## Results for crystals that contain zinc: Poisson's ratio and static permittivity

Calculated values of Poisson's ratio and static permittivity for 8 crystals that contain zinc are given below. All runs used PBE in VASP.

```
crystal             Poisson's ratio  static relative permittivity
Mg2Zn2TeSe3 (Fmm2)             0.32                          9.39
MgZnSn2O6 (R3)                 0.32                         13.76
MgZn2SeS2 (P3m1)               0.31                          9.02
Zn6BeCdS8 (P-42m)              0.30                          9.45
HfZnO3 (R3c)                   0.30                         35.09
MgHf2ZnO6 (R3)                 0.28                         24.30
ZnBeS2 (P-4m2)                 0.26                          8.51
Mg3ZnO4 (P4/mmm)               0.23                         13.65
```

In this table, knowing the Poisson's ratio of a crystal said little about its static permittivity.